Results for crystals of space group Pm-3m, densities of states near the Fermi level

I calculated the densities of states near the Fermi level of 7 crystals of space group Pm-3m with rMS-RPBEl in VASP 6.6.1. The results are in the table. Unlike the other columns, the mean atomic mass follows directly from the formula.

```
crystal  DOS within 0.2 eV of the Fermi level (states/eV per atom)  mean atomic mass (u)
Sc3InN                                                        0.49                    53
InNi3N                                                        0.36                    61
Co3InN                                                        0.39                    61
Sr3ZnO                                                        0.83                    69
Y3InN                                                         0.40                    79
Ba3ZnO                                                        0.96                    99
Er3InN                                                        1.79                   126
```

On the whole, the density of states near the Fermi level is higher where the mean atomic mass is higher. Not every pair follows the tendency. InNi3N has a higher mean atomic mass than Sc3InN (61 u against 53 u), yet its density of states near the Fermi level of 0.36 states/eV per atom is lower than the 0.49 states/eV per atom of Sc3InN.